**Calculated distance to the site's neighbours, change in volume per atom and maximum gap near the Fermi level of point defects in crystals that contain oxygen**

The distance to the site's neighbours, change in volume per atom and maximum gap near the Fermi level of 8 point defects in crystals that contain oxygen were calculated with PBEsol by means of VASP. The values are reported in the table below.

| crystal | crystal structure | defect | mean distance to neighbours (Å) | change in volume (%) | max. gap near the Fermi level (eV) |
|---|---|---|---|---|---|
| SiO2 | rutile | 6.25% F | 1.9692 | 4.49 | 4.219 |
| Ba2ZrPbO6 | Fm-3m | Ca-doped, cell of 40 atoms | 2.9419 | −0.72 | 2.407 |
| AlInO3 | R32 | 16.7% N | 2.0621 | 1.70 | 1.432 |
| MgAlInO4 | R3m | Pb-doped, cell of 28 atoms | 2.1864 | 6.08 | 1.116 |
| Ba2HfPbO6 | P4/mmm | In-doped, cell of 40 atoms | 2.1430 | −0.21 | 1.531 |
| In2O3 | Pbcn | 12.5% Ga | 2.0489 | −3.18 | 0.958 |
| Al2O3 | C2/m | 12.5% Si | 1.7276 | 1.06 | 3.870 |
| SrTiO3 | cubic perovskite | La-doped, cell of 40 atoms | 2.7073 | 0.11 | 2.029 |

The values of the distance to the site's neighbours are scattered without apparent order when they are set against the maximum gap near the Fermi level. A mean maximum gap near the Fermi level of 1.169 eV is obtained for the 3 crystals that contain indium, as compared with 2.811 eV for the others. At one end of the range lies SiO2 with 6.25% F, with a maximum gap near the Fermi level of 4.219 eV, and at the other end lies In2O3 with 12.5% Ga, with a maximum gap near the Fermi level of 0.958 eV.